Each row of the table is one of 20 crystals of four elements. The columns hold bulk modulus, transverse speed of sound and birefringence. These were obtained from calculations with PBEsol in VASP 6.6.1.

| crystal | structure | bulk modulus (GPa) | transverse speed of sound (km/s) | birefringence, extraordinary less ordinary index |
|---|---|---|---|---|
| ZrHfGe2O8 | I-4 | 230 | 3.6 | −0.063 |
| ScAl2GaN4 | P-42m | 180 | 4.4 | 0.015 |
| Cs2TeBrCl5 | I4mm | 11 | 1.3 | 0.047 |
| La2TiPbO6 | R-3 | 104 | 2.4 | −0.087 |
| Nb4Fe4SbAs3 | P-43m | 201 | 3.4 | 0.000 |
| Zn3BeSeS3 | P3m1 | 77 | 3.0 | 0.040 |
| K2TaSbO6 | Fm-3m | 185 | 4.4 | 0.000 |
| ScAlInN3 | P3m1 | 213 | 4.6 | −0.007 |
| Nb4Co4Si3Ge | P-43m | 207 | 3.9 | 0.000 |
| ZnIn4CdO8 | F-43m | 144 | 2.7 | 0.000 |
| Mg2SiSnO6 | R3 | 168 | 4.5 | −0.107 |
| Ca2TiSiO6 | P4/mmm | 202 | 5.7 | −0.095 |
| ZnCdSi2O6 | R3 | 141 | 3.3 | 0.085 |
| SrTi2PbO6 | Fm-3m | 188 | 4.0 | 0.000 |
| CsRbPdCl6 | F-43m | 13 | 1.4 | 0.000 |
| Y2ScAlO6 | P-6m2 | 171 | 4.1 | −0.018 |
| LaYAl2O6 | P4/mmm | 212 | 4.8 | −0.002 |
| RbKCd2F6 | Fm-3m | 63 | 2.3 | 0.000 |
| Na3CaYTe4 | P-43m | 28 | 1.3 | 0.000 |
| LiCSN | P6_3mc | 16 | 1.9 | 0.345 |

- Nb4Fe4SbAs3 and Ca2TiSiO6 stand close together in bulk modulus, at 201 GPa and 202 GPa. In transverse speed of sound they are clearly apart, at 3.4 km/s and 5.7 km/s.
- In this table, a higher bulk modulus tends to go with a higher transverse speed of sound. The tendency has exceptions.
- The tendency does not hold for every pair. For ZrHfGe2O8, the bulk modulus is higher than for Mg2SiSnO6 (230 GPa and 168 GPa), but the transverse speed of sound is lower (3.6 km/s and 4.5 km/s).